The electronic permittivity and heat capacity at 300 K of 10 crystals that contain oxygen, calculated at the PBEsol level with VASP 6.6.1, are listed in the table.

| crystal | structure | electronic relative permittivity | isobaric heat capacity at 300 K (J/(K·mol of atoms)) |
|---|---|---|---|
| CaSnB2O6 | R-3 | 3.33 | 16.1 |
| SiGeO4 | I-4 | 2.49 | 16.4 |
| Sc2Si2O7 | C2/m | 3.60 | 16.8 |
| SnSiO4 | I-4 | 2.63 | 17.2 |
| VAlO4 | Cmcm | 4.14 | 17.2 |
| GeO2 | I-42d | 2.79 | 17.8 |
| HgAs2O6 | P-31m | 5.01 | 18.2 |
| BaSrNbAlO6 | F-43m | 4.79 | 19.8 |
| Na2LiRh3O6 | C2/m | 6.94 | 19.9 |
| Ba2HfO4 | I4/mmm | 4.46 | 21.8 |

- A broad positive correlation between heat capacity at 300 K and electronic permittivity is observed, with a higher heat capacity at 300 K mostly going together with a higher electronic permittivity.
- An exception is provided by SnSiO4 and CaSnB2O6: SnSiO4 has the higher heat capacity at 300 K (17.2 J/(K·mol of atoms) against 16.1 J/(K·mol of atoms)), yet its electronic permittivity is lower (2.63 against 3.33).
- The highest heat capacity at 300 K is found for Ba2HfO4 (21.8 J/(K·mol of atoms)), the lowest for CaSnB2O6 (16.1 J/(K·mol of atoms)).